The minimum direct gap, formation energy and lattice parameter a of 6 crystals of space group Pmmn that contain nitrogen were computed at the PBEsol level with VASP 6.6.1. The table below gives the results.

| crystal | minimum direct gap (eV) | formation energy (eV/atom) | a (Å) |
|---|---|---|---|
| Al2GaN3 | 2.7 | −0.99 | 2.90 |
| GaAlN2 | 2.4 | −0.78 | 2.93 |
| InAlN2 | 2.0 | −0.49 | 3.05 |
| YAlN2 | 0.9 | −1.42 | 3.11 |
| ScAlN2 | 0.8 | −1.66 | 3.00 |
| GaInN2 | 0.4 | −0.11 | 3.48 |

Crystals with a larger lattice parameter a mostly had a smaller minimum direct gap. InAlN2 (lattice parameter a 3.05 Å, minimum direct gap 2.0 eV) and ScAlN2 (lattice parameter a 3.00 Å, minimum direct gap 0.8 eV) did not fit: the crystal with the larger lattice parameter a had the larger minimum direct gap. Of all entries, Al2GaN3 gave the largest minimum direct gap (2.7 eV) and GaInN2 the smallest (0.4 eV).